Substitution energy, maximum atomic spin moment and maximum gap near the Fermi level for a set of point defects in crystals that contain oxygen

We calculated the substitution energy, maximum atomic spin moment and maximum gap near the Fermi level of 7 point defects in crystals that contain oxygen with PBEsol in VASP and give the results in the table.

| crystal | crystal structure | defect | substitution energy (eV) | max. spin moment of an atom (μB) | max. gap near the Fermi level (eV) |
|---|---|---|---|---|---|
| Zr3HfO8 | Amm2 | Nb-doped, cell of 24 atoms | 3.30 | 0.71 | 3.428 |
| TaAlO4 | C2/m | N-doped, cell of 36 atoms | 5.06 | 0.47 | 2.836 |
| BaO2 | I4/mmm | Lu-doped, cell of 24 atoms | -0.84 | 0.43 | 1.972 |
| HfTi3O8 | C222 | In-doped, cell of 36 atoms | 7.00 | 0.39 | 2.091 |
| Mg3Zn5O8 | Pm | N-doped, cell of 32 atoms | 4.49 | 0.31 | 1.132 |
| Na3BiO4 | P2/c | Zr-doped, cell of 32 atoms | -5.53 | 0.20 | 2.439 |
| Li2NbBiO6 | R3 | Sn-doped, cell of 40 atoms | -0.70 | 0.09 | 1.637 |

The maximum gap near the Fermi level ranges from 1.132 eV for N-doped Mg3Zn5O8 up to 3.428 eV for Nb-doped Zr3HfO8. Crystals with a larger maximum atomic spin moment mostly have a larger maximum gap near the Fermi level as well, though not in every case. Lu-doped BaO2 and Zr-doped Na3BiO4 go the other way. Although the maximum atomic spin moment of Lu-doped BaO2 is larger (0.43 μB versus 0.20 μB), its maximum gap near the Fermi level of 1.972 eV is smaller than the 2.439 eV found for Zr-doped Na3BiO4.

Defect energies are given for neutral defects, with atoms exchanged with the pure elements.